Computed maximum atomic spin moment and work function for films with (001) faces

The table lists the maximum atomic spin moment and work function of 9 films with (001) faces, as calculated with vdW-DF-cx in SIESTA. Structural relaxation had been carried out separately, with PBEsol, prior to these calculations.

\begin{tabular}{lrrrr}
\hline
crystal & crystal structure & film & max. spin moment of an atom (μB) & work function (eV) \\
\hline
Ni2Pt(001) & P2/m & 12.5 Å & 0.790 & 5.383 \\
Ni5Pd(001) & P2/m & 6.1 Å & 0.742 & 5.039 \\
FeCo3(001) & – & 8 Å, Fe at the surface & 2.710 & 4.916 \\
MnCo3(001) & – & 8 Å, Mn at the surface & 2.880 & 4.818 \\
FeCo2(001) & Cmcm & 8.1 Å & 2.705 & 4.818 \\
VO2(001) & P4\_2/mnm & 5.6 Å & 1.077 & 4.712 \\
NiCu(001) & C2/m & 8.5 Å & 0.342 & 4.645 \\
Co(001) & fcc & 14.0 Å & 1.798 & 4.461 \\
HfVO4(001) & P2\_1 & 14.9 Å & 1.076 & 2.616 \\
\hline
\end{tabular}

No clear relation between the maximum atomic spin moment and the work function is seen in this table. At the top of the range in maximum atomic spin moment stands MnCo3(001) with 2.880 μB. At the bottom stands NiCu(001) with 0.342 μB. The mean maximum atomic spin moment is 2.523 μB for the 4 crystals that contain cobalt and 0.805 μB for all others. A similar maximum atomic spin moment, 1.077 μB for VO2(001) and 1.076 μB for HfVO4(001), is accompanied by a clearly different work function: 4.712 eV and 2.616 eV respectively.